All gap between filled and empty levels and defect formation energy values in the following table come from r2SCAN calculations in VASP. The table covers 10 point defects in crystals that contain calcium.

```
crystal      crystal structure                                                      defect  gap between filled and empty levels (eV)  defect formation energy (eV)
SrCaTi2O6                I-42m                         Sr-on-Ca antisite, cell of 40 atoms                                     2.562                        -0.106
CaCN2                     R-3m                                 C vacancy, cell of 51 atoms                                     1.759                         3.379
Ca2VO3                    C2/m          O vacancy (next to 3 Ca and 3 V), cell of 47 atoms                                     1.441                         6.427
SrCa2F6                 I4/mmm                  F vacancy (10-fold site), cell of 35 atoms                                     1.040                         6.979
CaMg3H8                   Immm    H vacancy (next to 1 Ca, 1 H and 2 Mg), cell of 23 atoms                                     0.453                         1.389
Ca3Ag3SbAs2              P-62m                         Ag-on-As antisite, cell of 27 atoms                                     0.000                         3.099
Sr3CaSi8                   R32                           Si interstitial, cell of 25 atoms                                     0.000                         2.521
BaCaAu2Sb2               P-3m1                                Ba vacancy, cell of 23 atoms                                     0.000                         3.836
CaBr2                 P4_2/mnm                                Ca vacancy, cell of 23 atoms                                     0.000                         2.071
Ca3Zn2Cu2P4              P-3m1  Zn-on-Ca antisite (next to 6 Cu and 6 P), cell of 33 atoms                                     0.000                         3.528
```

I find no clear connection between gap between filled and empty levels and defect formation energy among these crystals. Of all entries, the F vacancy in SrCa2F6 has the highest defect formation energy, at 6.979 eV, and the Sr-on-Ca antisite in SrCaTi2O6 the lowest, at -0.106 eV.